Below are 13 crystals that contain tin. For each one the table gives the volume per atom and minimum direct gap, as calculated with AM05 in SIESTA.

| crystal | volume per atom (Å³) | minimum direct gap (eV) |
|---|---|---|
| Si14GeSn (P-42m) | 21.2 | 0.236 |
| Cu2ZnSnS4 (P-42c) | 19.9 | 0.247 |
| GeSnO4 (Cmmm) | 11.1 | 0.328 |
| GeSnO4 (P-42_1m) | 11.1 | 0.344 |
| SnPb3Te4 (P4/mmm) | 33.6 | 0.372 |
| SiGe3Sn2N8 (Cm) | 11.0 | 0.857 |
| GeSnO4 (Pnc2) | 10.8 | 1.002 |
| Zn2GeSnO6 (R3) | 10.6 | 1.187 |
| Mg3ZnSn2O8 (R-3m) | 11.6 | 1.187 |
| Li2MoSnO6 (R3) | 11.5 | 2.106 |
| HfSn3F10 (Pmmm) | 13.3 | 2.376 |
| K2GeSnCl6 (Pm) | 30.0 | 2.725 |
| HfSnO4 (Pnc2) | 12.1 | 2.761 |

Of all entries, SnPb3Te4 has the largest volume per atom at 33.6 Å³, and Zn2GeSnO6 has the smallest volume per atom at 10.6 Å³. For these crystals, volume per atom and minimum direct gap do not follow each other in any clear way.